Below are the change in volume per atom and density of states near the Fermi level of 21 point defects in crystals that contain tin. All values were calculated with PBEsol, using VASP.

| crystal | crystal structure | defect | change in volume (%) | DOS within 0.4 eV of the Fermi level (states/eV per atom) |
|---|---|---|---|---|
| CoCuSn2 | P-3m1 | 25% Zn | 2.968 | 0.55 |
| Ge5Sn3 | P-43m | 8.33% C | -5.013 | 0.11 |
| Nb2SnC | P6_3/mmc | 25% N | -0.391 | 0.51 |
| IrSn2 | fluorite | Al-doped, cell of 24 atoms | -1.395 | 0.45 |
| Si3Sn | C2/m | 25% Ga | -3.150 | 0.12 |
| In2Ag3Sn | P4/mmm | 16.7% Li | -0.370 | 0.32 |
| Nb3Sn | Pm-3n | 25% Zn | -1.976 | 1.22 |
| Cu3AuSn4 | Cmce | 12.5% In | -0.661 | 0.30 |
| Si2Ge3Sn2C | Pm | 25% Sb | 0.649 | 0.14 |
| SiSn | I-4m2 | 16.7% Ga | -3.793 | 0.19 |
| Sn | P6_3/mmc | 3.12% P | -1.264 | 0.16 |
| Hf2SnC | P6_3/mmc | 6.25% Y | 1.581 | 0.32 |
| SnGeSiC | P6_3mc | In-doped, cell of 32 atoms | 1.459 | 0.14 |
| GeSn | R-3m | 12.5% P | 0.115 | 0.17 |
| Cs4Au7Sn2 | R-3m | Bi-doped, cell of 26 atoms | 1.887 | 0.30 |
| SiGeSn | Pmm2 | 25% In | -0.399 | 0.14 |
| NiAg2Sn | P4/nmm | 12.5% Cd | 1.508 | 0.44 |
| SnC | Pnnm | 12.5% As | -1.958 | 0.22 |
| InAu3PdSn3 | Pm | 16.7% Sb | -0.022 | 0.38 |
| Co3Sn2S2 | R-3m | Al-doped, cell of 28 atoms | -1.559 | 0.51 |
| Si2GeSn | P3m1 | 25% Bi | 1.737 | 0.22 |

The highest density of states near the Fermi level belongs to Nb3Sn with 25% Zn (1.22 states/eV per atom), the lowest density of states near the Fermi level to Ge5Sn3 with 8.33% C (0.11 states/eV per atom). In this table, the change in volume per atom and the density of states near the Fermi level show no clear relation. For Nb3Sn with 25% Zn, the change in volume per atom is -1.976 % and the density of states near the Fermi level is 1.22 states/eV per atom. For SnC with 12.5% As, these are -1.958 % and 0.22 states/eV per atom. The change in volume per atom is nearly the same, the density of states near the Fermi level clearly is not.